Density and volume per atom of crystals that contain palladium

Listed below are 12 crystals that contain palladium together with their density and volume per atom. These values were obtained from calculations with PBE performed in VASP 6.6.1. The mean atomic mass given in the table was not a result of the calculations but followed directly from the chemical formula.

```
crystal         structure  density (g/cm³)  mean atomic mass (u)  volume per atom (Å³)
ZrPdSi4            P6/mmm            3.206                  51.7                 26.76
Ga2PdS3            P6/mmm            3.198                  57.0                 29.60
NaPd               P6/mmm            5.667                  64.7                 18.96
PdIrSi4             F-43m            7.993                  68.5                 14.23
ScPdSe             P4/nmm            6.100                  76.8                 20.90
PdGe4               P-3m1            7.255                  79.4                 18.17
Pd2S               P6/mmm            8.478                  81.6                 15.99
Pd4B               P6/mmm            8.394                  87.3                 17.27
PdRu5Si             F-43m            6.669                  91.4                 22.76
CaPd3I              Pm-3m            6.338                  97.2                 25.48
HoPdAs3  cubic perovskite            6.946                  99.2                 23.72
Ag2Pd        antifluorite            8.771                 107.4                 20.33
```

- On the whole, the volume per atom decreased as the density increased, so that crystals with a higher density mostly had a smaller volume per atom.
- A comparison of HoPdAs3 and NaPd gave a contrary result: HoPdAs3 had a higher density (6.946 g/cm³, against 5.667 g/cm³ for NaPd), but its volume per atom was larger (23.72 Å³, against 18.96 Å³).
- The greater volume per atom of HoPdAs3 was outweighed by the mass of its atoms, which averaged 99.2 u against 64.7 u for NaPd, and this made HoPdAs3 the denser crystal.
- The volume per atom ranged from 14.23 Å³ for PdIrSi4 to 29.60 Å³ for Ga2PdS3.